Computed density of states near the Fermi level, formation energy, density and lattice parameter a for crystals of space group P4/mmm that contain sulfur

The table lists the density of states near the Fermi level, formation energy, density and lattice parameter a of 7 crystals of space group P4/mmm that contain sulfur, calculated with PBEsol in GPAW 26.7.0.

| crystal | DOS within 0.2 eV of the Fermi level (states/eV per atom) | formation energy (eV/atom) | density (g/cm³) | a (Å) |
|---|---|---|---|---|
| SrTi2PbS6 | 0.3 | -1.21 | 4.63 | 4.7078 |
| LaLuGa2S6 | 0.2 | -0.92 | 5.29 | 4.6698 |
| ScBi2S4I | 0.2 | -0.70 | 4.58 | 4.6535 |
| ScSb2S4I | 0.2 | -0.65 | 3.68 | 4.5967 |
| ScAs2S4I | 0.3 | -0.56 | 3.49 | 4.5066 |
| ScP2S4I | 0.3 | -0.54 | 3.12 | 4.3664 |
| MgZnS2 | 0.2 | -1.02 | 3.85 | 3.6057 |

Where the lattice parameter a was larger, the density was usually higher too. ScAs2S4I and MgZnS2 went against this tendency. ScAs2S4I had the larger lattice parameter a (4.5066 Å against 3.6057 Å), yet its density (3.49 g/cm³) was lower than that of MgZnS2 (3.85 g/cm³). Down one group of the periodic table, the lattice parameter a rose steadily: ScP2S4I 4.3664 Å, ScAs2S4I 4.5066 Å, ScSb2S4I 4.5967 Å, ScBi2S4I 4.6535 Å.